This table holds calculated lattice parameter a and lattice parameter b for 14 crystals of space group Pm. The method was PBE+D3, and the program was CP2K. The mean atomic mass was not computed in these runs. It is set by the composition.

```
crystal         mean atomic mass (u)  a (Å)  b (Å)
AlIn7Sb7As                     109.9  7.940   4.60
Bi3SbTe6                       151.4  7.661   4.42
InBiSb6Te12                    129.3  7.547   4.36
AlGa2InBi2As2                  106.1  7.545   4.35
SiGeSn2                         84.5  7.498   4.33
AlGa2InBiSbAs2                  95.2  7.492   4.32
Al2Ga2Sb2AsP                    67.9  7.221   4.17
Ga2In2As3P                      78.1  6.835   4.14
AlGaSbP                         62.4  7.139   4.13
Bi4Sb4Te3Se3S6                 106.8  7.119   4.12
Zn2Hg2SeS3                      88.4  6.749   4.00
Si2Ge3Sn2C                      65.4  5.622   3.96
Al2GaInP4                       45.3  6.502   3.94
InB3Sb2P2                       56.6  5.431   3.33
```

In most cases, where the lattice parameter b is larger, the lattice parameter a is larger. Ga2In2As3P goes against this. Its lattice parameter b is larger than that of AlGaSbP (4.14 Å against 4.13 Å). Yet its lattice parameter a is smaller (6.835 Å against 7.139 Å). Of all entries, AlIn7Sb7As shows the largest lattice parameter a, 7.940 Å. At the other end is InB3Sb2P2, with 5.431 Å.